**A comparison of band gap on the k-point mesh and maximum atomic spin moment among crystals of four elements**

The following table summarises calculated band gap on the k-point mesh and maximum atomic spin moment for 11 crystals of four elements, obtained with r2SCAN in VASP 6.6.1. All structures entering these calculations had previously been relaxed with PBE+U. Zero stands for any gap under 0.1 eV.

\begin{tabular}{lrrr}
\hline
crystal & structure & gap on the k-point mesh (eV) & max. spin moment of an atom (μB) \\
\hline
RbCoCu2O3 & Pnma & 0.8 & 2.81 \\
RbCrSiO4 & Cc & 1.2 & 2.76 \\
CoAgBiO4 & R-3 & 0.0 & 2.69 \\
BaV2As2O8 & R-3 & 0.8 & 2.49 \\
CrCuO2F2 & P2\_1/m & 0.0 & 2.10 \\
Zn2CrAs2O9 & P1 & 0.7 & 2.07 \\
Ba3V2Si4O14 & C2 & 0.3 & 1.95 \\
VAlPbO4 & Cmce & 0.7 & 1.84 \\
V3Ni2SbO8 & C2 & 0.4 & 1.80 \\
RbZrNiF7 & Cmcm & 3.1 & 1.79 \\
Ba3V2IrO9 & P6\_3/mmc & 0.0 & 0.68 \\
\hline
\end{tabular}

Within this set, the maximum atomic spin moment of a crystal gives little indication of its band gap on the k-point mesh. The 3 crystals that contain rubidium have a mean band gap on the k-point mesh of 1.7 eV, while the mean for the remaining crystals is 0.4 eV.